Using SIESTA at the PBEsol level, the maximum atomic spin moment and gap between filled and empty levels were obtained for 15 point defects in crystals that contain sulfur. They are listed below. All structures were first relaxed using r2SCAN.

```
crystal	crystal structure	defect	max. spin moment of an atom (μB)	gap between filled and empty levels (eV)
ZnS	P6_3mc	Nb-doped, cell of 32 atoms	2.1	0.00
CaSO4	Cmcm	Ca vacancy, cell of 47 atoms	0.2	0.00
Cu2ZnSnS4	I-4	Ni-doped, cell of 40 atoms	1.1	0.00
RuS2	Pnnm	Mn-doped, cell of 24 atoms	1.2	0.00
SiS2	I-42d	Cu-doped, cell of 24 atoms	0.1	0.00
Zn2SeS	P3m1	Fe-doped, cell of 32 atoms	3.4	0.00
CdS	wurtzite	Cd interstitial, cell of 37 atoms	0.0	0.00
AlAgS2	I-42d	Ti-doped, cell of 32 atoms	0.9	0.02
Rb4Ni3Pd3S8	C2	Cr-doped, cell of 36 atoms	3.4	0.20
Rb2TiCu2S4	P4_2/mcm	6.25% P	0.4	0.21
MoS2	–	Mo-on-S antisite, sheet, cell of 36 atoms	1.9	0.23
TaCr3Ag2S8	R-3m	S vacancy (next to 1 Ag and 3 Cr), cell of 27 atoms	3.1	0.28
Rb4MoS4	P-43m	S vacancy, cell of 35 atoms	1.6	0.32
Ga2TeS2	I4_1md	25% As	0.8	0.38
Zn3Al2S6	R3	N-doped, cell of 33 atoms	0.8	1.02
```

No clear link between the maximum atomic spin moment and the gap between filled and empty levels can be seen here.